Listed below are the elastic constant C11 and elastic constant C13 of 9 crystals that contain tantalum. The values were calculated with SevenNet 0.13.0 at the SevenNet-0+D3(BJ) level. Mean atomic masses were obtained from the formulae rather than from the calculations.

<table>
<tr><th>crystal</th><th>C11 (GPa)</th><th>C13 (GPa)</th><th>mean atomic mass (u)</th></tr>
<tr><td>Cs4TaBiF12 (P-3m1)</td><td>25</td><td>9.0</td><td>63.86</td></tr>
<tr><td>KTaO2 (P6_3/mmc)</td><td>297</td><td>72.2</td><td>63.01</td></tr>
<tr><td>TaCuO3 (R-3c)</td><td>333</td><td>168.6</td><td>58.50</td></tr>
<tr><td>Ba2TaAlO6 (P4/mmm)</td><td>298</td><td>97.6</td><td>57.86</td></tr>
<tr><td>KLiTaNbS6 (R3)</td><td>55</td><td>29.7</td><td>51.23</td></tr>
<tr><td>KLiTa2O6 (R3)</td><td>173</td><td>53.8</td><td>50.39</td></tr>
<tr><td>LaTaSi2O8 (I-4m2)</td><td>349</td><td>128.2</td><td>42.00</td></tr>
<tr><td>Na2TaNbO6 (R3)</td><td>217</td><td>79.8</td><td>41.58</td></tr>
<tr><td>ScTaSi2O8 (I-4m2)</td><td>399</td><td>147.0</td><td>34.17</td></tr>
</table>

- Among the crystals listed, TaCuO3 exhibits the highest elastic constant C13, at 168.6 GPa, while Cs4TaBiF12 exhibits the lowest, at 9.0 GPa.
- A broad positive correlation between elastic constant C11 and elastic constant C13 is observed, with a higher elastic constant C11 mostly going together with a higher elastic constant C13.
- This tendency is not followed by KTaO2 and Na2TaNbO6. Although the elastic constant C11 of KTaO2 is higher (297 GPa against 217 GPa), its elastic constant C13 of 72.2 GPa is lower than the 79.8 GPa of Na2TaNbO6.
- The mean elastic constant C13 is 51.9 GPa for the 3 members that contain potassium and 105.0 GPa for the remainder of the set.